**Single layers: band gap and effective electron mass**

The following table gives calculated values of band gap and effective electron mass for 6 single layers. All values were obtained with r2SCAN in GPAW 26.7.0. These calculations start from structures that had already been relaxed with r2SCAN+D3(BJ).

```
crystal     band gap (eV)  electron mass (mₑ)
CdCl2               4.663                0.47
Ga2In2Se3S          2.190                0.18
WSeS                1.845                0.33
Mo2SeS3             1.707                0.47
HfS2                1.655                0.45
Sn4TeSe4S3          1.017                0.32
```

The table offers no clear connection between the effective electron mass of a crystal and its band gap.